Below are 16 point defects in crystals that contain rhodium. Their density of states near the Fermi level and defect formation energy come from PBEsol calculations run in GPAW.

| crystal | crystal structure | defect | DOS within 0.4 eV of the Fermi level (states/eV per atom) | defect formation energy (eV) |
|---|---|---|---|---|
| TaCo2Rh | P4/mmm | Rh vacancy, cell of 31 atoms | 0.978 | 2.9 |
| AlRh3 | P6_3/mmc | Al-on-Rh antisite, cell of 24 atoms | 0.959 | 0.6 |
| Nb3Rh | Pm-3n | Nb vacancy, cell of 31 atoms | 0.935 | 2.6 |
| RhTe | NiAs type | Rh-on-Te antisite, cell of 32 atoms | 0.693 | 1.1 |
| RhTe2 | Pa-3 | Rh-on-Te antisite, cell of 24 atoms | 0.627 | 3.4 |
| BaRh2AsP | I4mm | P-on-As antisite, cell of 25 atoms | 0.611 | −0.4 |
| Ga2Rh5As | Pbam | Rh vacancy (next to 2 As, 4 Ga and 8 Rh), cell of 31 atoms | 0.533 | 1.2 |
| Al2NiRh | P4/mmm | Ni-on-Rh antisite, cell of 32 atoms | 0.437 | 0.8 |
| Al5Rh | Amm2 | Rh vacancy, cell of 35 atoms | 0.412 | 2.7 |
| LiHf2InRh4 | R-3m | Rh vacancy (next to 4 Hf, 1 In, 3 Li and 6 Rh), cell of 31 atoms | 0.394 | 2.5 |
| Li2GaRh | F-43m | Rh vacancy, cell of 31 atoms | 0.347 | 1.2 |
| Al3Rh | Cu3Au type | Rh vacancy, cell of 31 atoms | 0.332 | 2.5 |
| PtRh5B6 | R32 | Rh vacancy (site 2 of 2), cell of 23 atoms | 0.291 | 2.9 |
| Rh3Si2 | P-3m1 | Rh vacancy (11-fold site), −1% biaxial strain in the (0001) plane, cell of 29 atoms | 0.270 | 1.0 |
| RhB | NiAs type | Rh vacancy, cell of 31 atoms | 0.181 | 2.3 |
| Li4RhH4 | I4/m | Li interstitial, cell of 37 atoms | 0.146 | 1.6 |

There is no clear connection here between the density of states near the Fermi level and the defect formation energy. The highest density of states near the Fermi level in the set belongs to the Rh vacancy in TaCo2Rh at 0.978 states/eV per atom, the lowest to the Li interstitial in Li4RhH4 at 0.146 states/eV per atom. Split by whether they contain lithium, the crystals give mean densities of states near the Fermi level of 0.296 states/eV per atom (the 3 that do) and 0.558 states/eV per atom (the rest). A similar density of states near the Fermi level does not mean a similar defect formation energy: the Rh vacancy in TaCo2Rh and the Al-on-Rh antisite in AlRh3 have densities of states near the Fermi level of 0.978 states/eV per atom and 0.959 states/eV per atom but defect formation energies of 2.9 eV and 0.6 eV. The energies listed are for neutral defects, where atoms are exchanged with the pure elements.